Data on lattice parameter a and minimum direct gap for crystals of space group P3m1 that contain arsenic

This table contains calculated lattice parameter a and minimum direct gap for 17 crystals of space group P3m1 that contain arsenic. Method: r2SCAN. Program: the unnamed code. The mean atomic mass follows directly from the formula of each crystal and is not a result of the calculations.

```
crystal      mean atomic mass (u)  a (Å)  minimum direct gap (eV)
Al3AsP2                     36.30   3.92                    2.926
ScAlAsN                     40.22   3.78                    2.103
Al5GaAs3P3                  43.53   3.94                    1.994
Al2InAs2P                   58.27   4.07                    1.961
Al3Ga3AsP5                  43.33   3.88                    1.848
Ga3AsP2                     57.67   3.90                    1.715
Al6SbAs5                    54.86   4.07                    1.311
Sc4AlGaAs6                  60.51   4.20                    1.248
Ga8As7P                     69.58   3.97                    1.012
Al6Sb3As2P                  59.00   4.17                    0.878
AlGaInAs3                   72.72   4.11                    0.638
Al2GaSb2As                  73.69   4.24                    0.619
In3AsP2                     80.22   4.22                    0.611
AlSb2AsP2                   67.90   3.86                    0.488
Al3Ga3Sb5As                 81.15   4.28                    0.403
AlGa2In3As6                 80.03   4.15                    0.352
GaInAs2                     83.60   4.15                    0.174
```

Where the minimum direct gap is larger, the mean atomic mass is mostly lower. The tendency does not hold in every case. Compare Al2InAs2P and Al6SbAs5: the former has the larger minimum direct gap (1.961 eV against 1.311 eV), but its mean atomic mass is higher (58.27 u against 54.86 u).